**Computed volume per atom, c-axis phonon-limited resistivity at 300 K and density of crystals that contain tantalum**

The table below lists the volume per atom, c-axis phonon-limited resistivity at 300 K and density of 11 crystals that contain tantalum, all calculated with PBEsol in the unnamed plane-wave code.

```
crystal            volume per atom (Å³)  c-axis phonon-limited resistivity at 300 K (μΩ cm)  density (g/cm³)
TaNi2Si2 (I4/mmm)                 12.59                                                20.8              9.4
TaNi (P4/nmm)                     14.07                                                19.5             14.1
TaPt (P4/mmm)                     15.87                                                 9.9             19.7
TaPd3 (P6_3/mmc)                  14.96                                                31.9             13.9
TaAu (P4/mmm)                     16.98                                                19.6             18.5
TaPt (P4/nmm)                     16.43                                                27.0             19.0
TaPd (P4/nmm)                     16.11                                                24.9             14.8
TaIr3 (P6_3/mmc)                  14.64                                                 7.3             21.5
TaIr (P4/mmm)                     15.62                                                13.5             19.8
TaRh (P4/mmm)                     15.38                                                11.5             15.3
TaNi3 (P6_3/mmc)                  11.88                                                30.9             12.5
```

Crystals with a higher density tend to have a lower c-axis phonon-limited resistivity at 300 K, although the trend is not without exceptions. One departure concerns TaPt (P4/nmm) and TaNi. The density is 19.0 g/cm³ for TaPt (P4/nmm) and 14.1 g/cm³ for TaNi, while the c-axis phonon-limited resistivity at 300 K is 27.0 μΩ cm and 19.5 μΩ cm respectively, so the c-axis phonon-limited resistivity at 300 K of TaPt (P4/nmm) is higher despite the higher density. A further exception is TaPd3 compared with TaNi2Si2: the density of TaPd3 is higher (13.9 g/cm³ against 9.4 g/cm³), yet its c-axis phonon-limited resistivity at 300 K is higher (31.9 μΩ cm against 20.8 μΩ cm).